What follows are calculated density, volume per atom and formation energy for 12 crystals of space group P1. I did the calculations in SevenNet at the SevenNet-l3i5+D3(BJ) level. The column with the mean atomic mass is taken from the formula, not from the calculations.

```
crystal         mean atomic mass (u)  density (g/cm³)  volume per atom (Å³)  formation energy (eV/atom)
Hf3TiSe8                       101.3            7.833                  21.5                       -1.14
HfTi3Se8                        79.5            6.462                  20.4                       -1.01
BaSr3Sn4O8                      62.7            5.818                  17.9                       -2.11
Al2GaInN4                       36.8            5.150                  11.9                       -0.87
Al4Ga3InN8                      34.0            4.953                  11.4                       -0.97
ZrHfSi2N4O2                     41.4            4.869                  14.1                       -1.82
Al5GaIn2Sb4As4                  76.3            4.610                  27.5                       -0.03
YTaBr7Cl                        86.5            4.477                  32.1                       -1.52
GaAlAs2                         61.6            4.462                  22.9                       -0.38
Mg4SiGe3N8                      28.5            4.106                  11.5                       -0.88
Si2GeSnO8                       31.3            3.171                  16.4                       -2.13
ZrNb2Si3O12                     30.7            3.153                  16.2                       -2.60
```

There is a loose tendency for crystals with a higher density to have a higher mean atomic mass too. Al2GaInN4 and YTaBr7Cl don't fit the trend. Although Al2GaInN4 has the higher density (5.150 g/cm³ versus 4.477 g/cm³), its mean atomic mass is lower: 36.8 u against 86.5 u. Although the atoms of YTaBr7Cl are heavier than those of Al2GaInN4, each takes up more room (32.1 Å³ against 11.9 Å³), and that is why YTaBr7Cl is the less dense of the two. I see this again for Al4Ga3InN8 against GaAlAs2. The values of 4.953 g/cm³ and 4.462 g/cm³ make Al4Ga3InN8 the one with the higher density, whereas its mean atomic mass, at 34.0 u, is lower than the value for GaAlAs2, 61.6 u. The reason GaAlAs2 comes out less dense than Al4Ga3InN8, despite its heavier atoms, is the volume per atom. It is 22.9 Å³ for GaAlAs2 and 11.4 Å³ for Al4Ga3InN8. For the 3 crystals that contain hafnium I get a mean density of 6.388 g/cm³, against 4.433 g/cm³ for all the others.